**Calculated surface energy, work function and density of states near the Fermi level of films that contain lanthanum**

The table below lists the surface energy, work function and density of states near the Fermi level of 20 films that contain lanthanum, calculated with r2SCAN in VASP 6.6.1.

```
crystal	crystal structure	film	surface energy (J/m²)	work function (eV)	DOS within 0.2 eV of the Fermi level (states/eV per atom)
La2SbTe3(100)	P4/nmm	4.4 Å	0.5	5.3	0.534
La4InTe3(100)	I4/mmm	12.8 Å	0.5	3.1	0.406
LaInO(100)	P4/nmm	10.1 Å	0.6	2.2	0.212
LaAu(010)	Cmcm	5.7 Å	0.8	2.6	1.160
LaPd2Sb2(100)	P4/nmm	7.0 Å	0.8	4.1	0.484
La2Sb(100)	I4/mmm	6.9 Å	0.9	2.7	1.447
LaC2(001)	I4/mmm	13.1 Å	0.9	3.8	0.332
LaHg2(11-20)	P6/mmm	7.5 Å	0.9	3.8	1.056
LaNi2As2(101)	I4/mmm	3.8 Å	0.9	4.5	0.676
LaAlSi2(11-20)	P-3m1	10.4 Å	1.0	3.6	0.318
LaSe(110)	rock salt	10.6 Å	1.0	2.3	0.750
LaMg2Zn2(100)	I4/mmm	4.3 Å	1.0	3.4	0.992
Th3LaZn2(110)	Fmm2	7.3 Å	1.1	3.1	1.036
LaInPt(10-10)	P-62m	19.8 Å	1.1	2.9	0.738
LaIrP(110)	I4_1md	7.3 Å	1.2	3.3	0.472
LaPd2Ge2(100)	I4/mmm	4.3 Å	1.2	4.0	0.684
LaBC(100)	I4mm	6.0 Å	1.3	3.4	0.324
LaPt2Si2(110)	P4/nmm	4.3 Å	1.4	3.9	0.639
LaNi2Si(11-20)	R-3m	6.0 Å	1.5	3.6	0.989
LaB6(110)	Pm-3m	5.8 Å	2.9	4.9	0.399
```

Among the crystals considered, La2SbTe3(100) has the largest work function (5.3 eV) and LaInO(100) the smallest (2.2 eV). No clear relation between the density of states near the Fermi level and the work function is apparent in these data. A similar density of states near the Fermi level does not imply a similar work function, as La4InTe3(100) (0.406 states/eV per atom, 3.1 eV) and LaB6(110) (0.399 states/eV per atom, 4.9 eV) show. Averaged over the 3 crystals that contain indium, the work function is 2.7 eV, and over the others 3.7 eV.